For 13 crystals of space group R-3m, the longitudinal speed of sound and shear modulus given below were obtained from CHGNet 0.3.0 calculations performed with the chgnet package.

| crystal | longitudinal speed of sound (km/s) | shear modulus (GPa) |
|---|---|---|
| Y2C | 3.458 | 10.2 |
| Pt | 3.562 | 24.7 |
| CdNiO2 | 4.461 | 21.3 |
| GaP | 4.504 | 16.5 |
| Ni3Cu2SbO8 | 4.622 | 18.2 |
| CoCu3Pd4O8 | 4.943 | 25.5 |
| Co3CuPd4O8 | 5.092 | 26.4 |
| Mn3Co2O5 | 5.339 | 31.4 |
| Li4Co3RuO8 | 5.497 | 40.9 |
| NiCu5O8 | 5.553 | 28.1 |
| TiCuO2 | 5.946 | 25.4 |
| HfGeO4 | 6.032 | 58.6 |
| TiTaO4 | 6.685 | 80.0 |

For most of the crystals, a higher longitudinal speed of sound goes together with a higher shear modulus. One departure from the trend involves TiCuO2 and Mn3Co2O5: TiCuO2 has the higher longitudinal speed of sound of the two (5.946 km/s versus 5.339 km/s) but the lower shear modulus (25.4 GPa versus 31.4 GPa). Separating the 10 crystals that contain oxygen from the others gives mean values of the longitudinal speed of sound of 5.417 km/s and 3.841 km/s, respectively. Of all entries, TiTaO4 shows the highest longitudinal speed of sound, 6.685 km/s, and Y2C the lowest, 3.458 km/s. The longitudinal speed of sound of TiCuO2 (5.946 km/s) is close to that of HfGeO4 (6.032 km/s), whereas the shear modulus is clearly different, 25.4 GPa against 58.6 GPa.